### Calculated maximum gap near the Fermi level and maximum atomic spin moment for point defects in crystals that contain nitrogen

Calculated values of maximum gap near the Fermi level and maximum atomic spin moment for 7 point defects in crystals that contain nitrogen follow. Method: mBJ, program: VASP 6.6.1. All geometries come from a prior relaxation with LDA.

| crystal | crystal structure | defect | max. gap near the Fermi level (eV) | max. spin moment of an atom (μB) |
|---|---|---|---|---|
| Al5GaN6 | Cm | Al vacancy (site 5 of 5), cell of 35 atoms | 2.66 | 0.505 |
| ScAl5N6 | R3 | N vacancy (site 2 of 4), cell of 23 atoms | 1.67 | 0.306 |
| Si3Ge3N8 | Pm | Ge vacancy (site 2 of 3), cell of 27 atoms | 1.60 | 0.902 |
| Si2GeN4 | Pm | Ge vacancy (site 2 of 2), cell of 27 atoms | 1.84 | 0.628 |
| HfSi2N4 | Pm | 25% Ga | 1.73 | 0.483 |
| Si3N4 | P31c | Sb-doped, cell of 28 atoms | 1.99 | 0.243 |
| ScAlInN3 | P3m1 | Al vacancy, cell of 23 atoms | 1.20 | 0.456 |

Maximum gap near the Fermi level and maximum atomic spin moment look unrelated across these entries. The maximum gap near the Fermi level is largest for the Al vacancy in Al5GaN6 at 2.66 eV and smallest for the Al vacancy in ScAlInN3 at 1.20 eV.